**Mean nearest-neighbour distance and maximum atomic spin moment of sheets that contain chromium**

For 17 sheets that contain chromium, I calculated mean nearest-neighbour distance and maximum atomic spin moment with PBE in VASP 6.6.1, and the table collects them.

| crystal | mean nearest-neighbour distance (Å) | max. spin moment of an atom (μB) |
|---|---|---|
| CrMoGe2Te6 | 2.6258 | 3.13 |
| Cr2ICl5 | 2.4031 | 2.90 |
| CrSe2 | 2.4910 | 2.52 |
| Cr2I5Cl | 2.6040 | 2.99 |
| TiCrSeS2 | 2.4135 | 2.99 |
| Ti2Cr2SeS5 | 2.4031 | 2.96 |
| CrNiBr6 | 2.4758 | 2.92 |
| CrBi2Te2S2 | 2.8044 | 3.58 |
| CrGeTe3 | 2.6155 | 3.06 |
| TiCrS3 | 2.3978 | 2.87 |
| CrAlBr6 | 2.5205 | 2.96 |
| CrSeS | 2.3858 | 2.42 |
| CrSiTe3 | 2.5411 | 3.07 |
| NbCrSe4 | 2.5285 | 2.57 |
| CrI3 | 2.7365 | 3.01 |
| TiCrSe3 | 2.5383 | 3.04 |
| Ti2Cr2Se5S | 2.4900 | 3.05 |

Of all entries, CrBi2Te2S2 shows the largest maximum atomic spin moment, 3.58 μB, and CrSeS the smallest, 2.42 μB. By and large, the maximum atomic spin moment is larger for crystals whose mean nearest-neighbour distance is larger. Against the tendency, NbCrSe4 and TiCrSeS2 stand the other way round in maximum atomic spin moment: NbCrSe4 has the larger mean nearest-neighbour distance (2.5285 Å vs. 2.4135 Å), but a maximum atomic spin moment of 2.57 μB, which is smaller than 2.99 μB. One more exception concerns CrSe2 and Ti2Cr2SeS5. The mean nearest-neighbour distance is 2.4910 Å for CrSe2 and 2.4031 Å for Ti2Cr2SeS5, so the mean nearest-neighbour distance of CrSe2 is larger. Even so, CrSe2 ends up with a maximum atomic spin moment of 2.52 μB, which is smaller than the 2.96 μB of Ti2Cr2SeS5. Similar mean nearest-neighbour distance doesn't guarantee similar maximum atomic spin moment. For CrSe2 and Ti2Cr2Se5S, the mean nearest-neighbour distance is 2.4910 Å and 2.4900 Å, while the maximum atomic spin moment is 2.52 μB and 3.05 μB.